## Calculated band gap, density and lattice parameter a for crystals of space group P6_3mc that contain carbon

We calculated band gap, density and lattice parameter a for 8 crystals of space group P6_3mc that contain carbon with LDA, using CP2K, and put the results in the table below. Just to be clear, the mean atomic mass comes from the formula, not from the calculations. Band gaps calculated with LDA are usually smaller than measured ones.

| crystal | band gap (eV) | density (g/cm³) | a (Å) | mean atomic mass (u) |
|---|---|---|---|---|
| VBiC2 | 0.162 | 7.10 | 3.3190 | 70.99 |
| GeSn2C | 0.000 | 6.43 | 3.8497 | 80.52 |
| YInCO | 1.255 | 6.42 | 3.5543 | 57.93 |
| GeC | 2.363 | 6.15 | 3.1803 | 42.32 |
| YAlCO | 1.323 | 4.66 | 3.3927 | 35.97 |
| Si3GeC2 | 0.000 | 3.97 | 3.1769 | 30.15 |
| TiSiC2 | 1.102 | 3.68 | 3.1407 | 24.99 |
| Si4GeC3 | 0.000 | 3.67 | 3.0036 | 27.63 |

The range of lattice parameter a runs from 3.0036 Å for Si4GeC3 up to 3.8497 Å for GeSn2C. There's a general trend here: the higher the mean atomic mass, the larger the lattice parameter a, more or less. One exception is VBiC2 against YInCO: VBiC2 has the higher mean atomic mass (70.99 u versus 57.93 u), but its lattice parameter a is smaller, 3.3190 Å versus 3.5543 Å. If you split off the 3 crystals that contain silicon, their average lattice parameter a is 3.1071 Å, compared with 3.4592 Å for the others.